Calculations with HSE06 in VASP gave the band gaps listed here for 11 crystals that contain bismuth. Before these calculations, all structures had been relaxed with PBEsol. Mean atomic masses come from the formulas, not from the calculations.

| crystal | structure | mean atomic mass (u) | band gap (eV) |
|---|---|---|---|
| Bi4Te2Se | R-3m | 167 | 0.17 |
| GaBi | zinc blende | 139 | 0.00 |
| Ga4Bi3Sb | I4mm | 128 | 0.00 |
| Gd4BiSbS4 | P4/mmm | 109 | 0.00 |
| Ge2Bi2Se5 | Cm | 106 | 0.77 |
| Bi4INO4 | C2/m | 104 | 1.04 |
| BiClO | P4/nmm | 87 | 3.58 |
| Sr2TaBiO6 | R-3 | 66 | 3.45 |
| Sr2NbBiO6 | Pmm2 | 57 | 2.27 |
| LaSc2BiO6 | R3 | 53 | 4.21 |
| Li2NbBiO6 | R-3 | 41 | 2.81 |

Of the crystals, 6 contain oxygen. Their mean band gap is 2.89 eV, compared with 0.19 eV for the remainder. Crystals with a higher mean atomic mass mostly have a smaller band gap. Bi4Te2Se departs from this pattern relative to Ga4Bi3Sb. Its mean atomic mass is higher, 167 u against 128 u, while its band gap is larger, 0.17 eV against 0.00 eV.